### Mean nearest-neighbour distance, lattice parameter b and lattice parameter c of crystals of space group Pna2_1

The table below lists the mean nearest-neighbour distance, lattice parameter b and lattice parameter c of 13 crystals of space group Pna2_1, as calculated with PET-OMAD-S in UPET.

| crystal | mean nearest-neighbour distance (Å) | b (Å) | c (Å) |
|---|---|---|---|
| MgSiSb2 | 2.62 | 8.93 | 7.1784 |
| MgSiAs2 | 2.41 | 8.30 | 6.6103 |
| MgSiP2 | 2.31 | 8.04 | 6.3300 |
| ZnCl2 | 2.26 | 7.83 | 6.1222 |
| NaGaO2 | 1.96 | 7.19 | 5.3216 |
| GaInN2 | 2.00 | 6.74 | 5.4508 |
| InAlN2 | 1.96 | 6.64 | 5.3684 |
| MgGeN2 | 1.91 | 6.62 | 5.1800 |
| MgSiN2 | 1.83 | 6.48 | 4.9948 |
| GaCuO2 | 1.87 | 6.47 | 5.4197 |
| ZnGeN2 | 1.90 | 6.41 | 5.1860 |
| ZnSiN2 | 1.81 | 6.25 | 5.0236 |
| CdSb2 | 2.80 | 6.15 | 6.1983 |

The smallest mean nearest-neighbour distance is obtained for ZnSiN2, with 1.81 Å, and the largest for CdSb2, with 2.80 Å. Crystals with a larger lattice parameter c mostly have a larger mean nearest-neighbour distance as well. An exception is found in MgSiAs2 and CdSb2: MgSiAs2 has the larger lattice parameter c of the two (6.6103 Å against 6.1983 Å), yet its mean nearest-neighbour distance is smaller than that of CdSb2 (2.41 Å against 2.80 Å). Although the lattice parameter c of ZnCl2 (6.1222 Å) is close to that of CdSb2 (6.1983 Å), their mean nearest-neighbour distance differs clearly: 2.26 Å against 2.80 Å.